Density of states near the Fermi level, maximum shift of a host atom and outward shift of the neighbours of point defects in crystals that contain aluminium

We calculate the density of states near the Fermi level, maximum shift of a host atom and outward shift of the neighbours of 10 point defects in crystals that contain aluminium with PBEsol, using GPAW 26.7.0, and collect the results below.

```
crystal	crystal structure	defect	DOS within 0.4 eV of the Fermi level (states/eV per atom)	max. shift of a host atom (Å)	mean outward shift of neighbours (Å)
NbAl6W	C2/m	Al vacancy (next to 8 Al, 3 Nb and 1 W), cell of 23 atoms	0.27	0.18	-0.060
Sc2Ta2Al3	P6/mmm	Ta-on-Al antisite, cell of 28 atoms	0.67	0.04	-0.002
Al3Ag	Cmmm	Ag-on-Al antisite (next to 4 Ag and 8 Al), cell of 32 atoms	0.36	0.06	0.003
TiTaAl2	Pmmm	Ti vacancy, cell of 31 atoms	0.66	0.04	-0.022
YAl2Ge2	P-3m1	Al-on-Y antisite, cell of 30 atoms	0.29	0.14	-0.140
Al2GaAs3	C2/m	As-on-Ga antisite, cell of 30 atoms	0.41	0.04	-0.003
Ti2AlN	P6_3/mmc	Ti vacancy, cell of 31 atoms	0.44	0.08	0.064
Al4Ga	C2/m	Ga vacancy, cell of 34 atoms	0.40	0.14	-0.064
BaAl4	I4/mmm	Al vacancy (5-fold site), cell of 44 atoms	0.32	0.14	-0.115
Al4CoCu	P4/mmm	Al-on-Cu antisite, cell of 24 atoms	0.44	0.10	0.028
```

- At 0.67 states/eV per atom, the density of states near the Fermi level of the Ta-on-Al antisite in Sc2Ta2Al3 is the highest in the set. The Al vacancy in NbAl6W has the lowest, 0.27 states/eV per atom.
- In general, where the density of states near the Fermi level is higher, the maximum shift of a host atom is smaller.
- The trend fails for the Al-on-Cu antisite in Al4CoCu against the Ag-on-Al antisite in Al3Ag: the Al-on-Cu antisite in Al4CoCu leads in density of states near the Fermi level (0.44 states/eV per atom against 0.36 states/eV per atom), but its maximum shift of a host atom is larger (0.10 Å against 0.06 Å).